In this exercise we look at 10 crystals of space group Cm. Their bulk modulus, transverse speed of sound and volume per atom were calculated with PET-OMAD-S, using UPET, and are listed in the table. One column is not a calculated result: the mean atomic mass, which is fixed by the formula.

| crystal | bulk modulus (GPa) | mean atomic mass (u) | transverse speed of sound (km/s) | volume per atom (Å³) |
|---|---|---|---|---|
| Mg4TeS3 | 49 | 40 | 2.367 | 24.9 |
| Mg3CdTe4 | 37 | 87 | 1.647 | 33.6 |
| Zr3HfSi8 | 128 | 56 | 4.013 | 16.2 |
| Mg2ZnPbTe4 | 25 | 104 | 1.307 | 32.3 |
| Li2TiCu2S4 | 50 | 35 | 2.616 | 17.9 |
| GaIn3N4 | 138 | 59 | 2.931 | 14.4 |
| Zn5CdTe2Se3S | 56 | 80 | 2.095 | 24.5 |
| Cu2HgSnSeS3 | 68 | 78 | 1.894 | 21.6 |
| Ga5AsP4 | 75 | 55 | 3.159 | 20.6 |
| Zn5CdTe3Se3 | 53 | 88 | 2.021 | 26.1 |

A larger volume per atom mostly goes with a lower transverse speed of sound in this table. The tendency does not hold for Mg4TeS3 and Cu2HgSnSeS3: Mg4TeS3 has the larger volume per atom, 24.9 Å³ against 21.6 Å³, but a higher transverse speed of sound, 2.367 km/s against 1.894 km/s.